Calculations with LDA in GPAW 26.7.0 gave band gaps for 7 crystals that contain nitrogen, as tabulated below. The calculations used structures previously relaxed with PBEsol. The mean atomic mass column is derived from the formula and was not calculated.

| crystal | mean atomic mass (u) | band gap (eV) |
|---|---|---|
| TaNbN2 (P-6m2) | 75.5 | 0.00 |
| Ga3SbPN (Cm) | 62.7 | 0.00 |
| Ca3AsN (Pnma) | 41.8 | 0.79 |
| YAl2InN4 (P3m1) | 39.2 | 1.34 |
| ZrSi5N8 (R-3m) | 24.6 | 1.45 |
| Y3Al5N8 (Cm) | 32.1 | 1.84 |
| Al5GaN6 (P3m1) | 24.1 | 3.61 |

Of the crystals, 3 contain aluminium. Their band gap averages 2.26 eV, against 0.56 eV for the remainder. In most pairs of crystals, the one with the higher mean atomic mass has the smaller band gap. Y3Al5N8 and ZrSi5N8 run against this tendency. Y3Al5N8 has the higher mean atomic mass, 32.1 u against 24.6 u, yet its band gap is larger: 1.84 eV against 1.45 eV.